This table gives calculated values of formation energy, Poisson's ratio, volume per atom and Young's modulus for 12 crystals of three elements. The calculations were done with PET-OMat-S+D3(BJ) in UPET 0.3.1.

```
crystal,structure,formation energy (eV/atom),Poisson's ratio,volume per atom (Å³),Young's modulus (GPa)
VInC2,P6_3mc,0.71,0.383,13.79,105.54
Lu2CdS4,spinel,-1.79,0.351,23.73,64.47
AlInSe3,R3c,-0.62,0.325,22.73,73.14
Zn3CdCl8,R-3m,-1.33,0.302,22.30,28.89
GaIn5P6,P3m1,-0.21,0.296,24.66,82.20
Ga4In3As7,R3m,-0.21,0.290,25.37,75.11
InPS4,I-4,-0.48,0.277,23.59,30.58
LaAsI6,R3,-1.16,0.274,41.06,15.17
Al3GaRu2,C2,-0.62,0.270,13.68,243.63
MoTeSe,Cm,-0.46,0.251,22.11,81.05
NbI2Cl2,Immm,-1.18,0.234,29.90,26.50
Si3SnC4,P-43m,0.03,0.183,11.53,358.02
```

The Young's modulus ranges from 15.17 GPa for LaAsI6 up to 358.02 GPa for Si3SnC4. There is a tendency here: the higher the Young's modulus, the smaller the volume per atom. It does not hold for every pair. Compared with Zn3CdCl8, GaIn5P6 has the higher Young's modulus (82.20 GPa against 28.89 GPa), yet its volume per atom of 24.66 Å³ is larger than the 22.30 Å³ of Zn3CdCl8.